### Films that contain tantalum: density of states near the Fermi level and work function

PBEsol calculations performed in Quantum ESPRESSO 7.5 provide the density of states near the Fermi level and work function of the 14 films that contain tantalum collected here.

```
crystal           crystal structure                     film  DOS within 0.2 eV of the Fermi level (states/eV per atom)  work function (eV)
Ta3Mo2(010)                    Fmmm                    9.2 Å                                                      0.942                 4.8
TiTaRu2(110)                 P4/mmm                    6.5 Å                                                      0.781                 4.7
Ta2WCN2(010)                   Amm2                    4.4 Å                                                      0.872                 4.3
Ta2NbC3(001)                   Immm                    4.7 Å                                                      0.701                 4.3
TaMoC2(11-20)                 P-6m2                    7.4 Å                                                      0.611                 4.2
Ta4SeS(110)                    P4mm                    7.1 Å                                                      0.764                 4.2
Ta2VSi6(001)                   C222                    6.5 Å                                                      0.876                 4.1
TaSiC2(11-20)                P6_3mc                    6.4 Å                                                      0.262                 4.0
TaNbN(100)                   P4/nmm                    4.7 Å                                                      0.796                 3.9
ZrTaN2(010)                    C2/m                    4.6 Å                                                      0.717                 3.8
TaC(001)                          –  11 Å, Ta at the surface                                                      0.360                 3.7
Ta3Nb2Mo10(0001)                  –  14 Å, Nb at the surface                                                      0.646                 3.6
Hf2Ta3C5(001)                     –  11 Å, Hf at the surface                                                      0.313                 3.2
ZrTa2C3(110)                      –   9 Å, Zr at the surface                                                      0.349                 3.0
```

The highest density of states near the Fermi level in the table belongs to Ta3Mo2(010) (0.942 states/eV per atom), the lowest density of states near the Fermi level to TaSiC2(11-20) (0.262 states/eV per atom). A higher density of states near the Fermi level is, for most entries, accompanied by a larger work function.

One exception concerns TaNbN(100) and Ta2NbC3(001). The density of states near the Fermi level is higher for TaNbN(100) (0.796 states/eV per atom) than for Ta2NbC3(001) (0.701 states/eV per atom), whereas the work function is smaller for TaNbN(100) (3.9 eV) than for Ta2NbC3(001) (4.3 eV). For the crystals that contain carbon, 7 in number, the density of states near the Fermi level averages 0.495 states/eV per atom. The others average 0.789 states/eV per atom.